The table below lists the calculated minimum direct gap and ionisation energy of 14 films that contain selenium. All values were obtained with PBE in CP2K 2026.2. All structures had previously been relaxed with PBEsol, a different method from the one used for the properties.

| crystal | crystal structure | film | minimum direct gap (eV) | ionisation energy (eV) |
|---|---|---|---|---|
| ZnCdSeS(11-20) | P3m1 | 4.0 Å | 2.581 | 6.09 |
| GeSe2(110) | I-42d | 14.3 Å | 1.364 | 5.89 |
| Zn5Se2S3(11-20) | R3m | 7.7 Å | 2.463 | 5.83 |
| Zn2SeS(11-20) | R3m | 5.8 Å | 2.254 | 5.81 |
| BaTiAg2Se4(010) | I222 | 11.2 Å | 0.704 | 5.51 |
| Cd5Te2SeS2(11-20) | R3m | 4.3 Å | 2.124 | 5.45 |
| MgZn2Te2Se(010) | Imm2 | 6.4 Å | 1.499 | 5.20 |
| Cd2Hg3Te3Se2(100) | Imm2 | 9.0 Å | 0.927 | 5.02 |
| Sc2GeTe2Se2(010) | Imm2 | 5.7 Å | 1.018 | 4.94 |
| Pb4SeS3(11-20) | R-3m | 4.2 Å | 1.748 | 4.80 |
| SnPb4Se5(11-20) | R-3m | 4.3 Å | 1.394 | 4.68 |
| Pb2SeS(11-20) | R-3m | 8.5 Å | 1.225 | 4.57 |
| Ge4Sn2Te3Se3(010) | Cm | 12.5 Å | 0.591 | 4.49 |
| Pb3Te2Se(10-10) | P-3m1 | 15.5 Å | 0.482 | 4.36 |

Crystals with a higher ionisation energy tend to have a larger minimum direct gap as well. The trend does not hold for BaTiAg2Se4(010) and Pb4SeS3(11-20). Although the ionisation energy of BaTiAg2Se4(010), 5.51 eV, is higher than that of Pb4SeS3(11-20), 4.80 eV, its minimum direct gap is smaller, at 0.704 eV against 1.748 eV.